Results for sheets that contain tin: minimum direct gap and mean nearest-neighbour distance

For 16 sheets that contain tin, the minimum direct gap and mean nearest-neighbour distance were calculated with PBE using VASP. The results are given in the table below.

| crystal | minimum direct gap (eV) | mean nearest-neighbour distance (Å) |
|---|---|---|
| HfSnS4 | 0.980 | 2.56 |
| SnCl2 | 3.158 | 2.89 |
| SnBiSbSe4 | 0.875 | 2.91 |
| Sn2SeS3 | 1.164 | 2.62 |
| Mg2SnSe6S | 1.671 | 2.52 |
| TiSn2Se2S4 | 0.632 | 2.53 |
| HfSn2Se5S | 0.785 | 2.68 |
| SnPbI4 | 2.522 | 3.23 |
| Mg3SnO4 | 2.474 | 2.04 |
| VRhGeSnSe6 | 0.338 | 2.49 |
| MgSnP2S6 | 2.412 | 2.20 |
| CdSnBr6 | 2.036 | 2.68 |
| HfSnSe2S2 | 0.430 | 2.59 |
| HfSn3Se4S4 | 0.838 | 2.63 |
| HfSn2S6 | 1.495 | 2.57 |
| ScSnSbSe4 | 0.884 | 2.82 |

The mean nearest-neighbour distance and the minimum direct gap did not show any consistent trend with respect to each other in this set. With 2.89 Å and 2.91 Å, SnCl2 and SnBiSbSe4 hardly differed in mean nearest-neighbour distance. Their minimum direct gap, however, was 3.158 eV and 0.875 eV.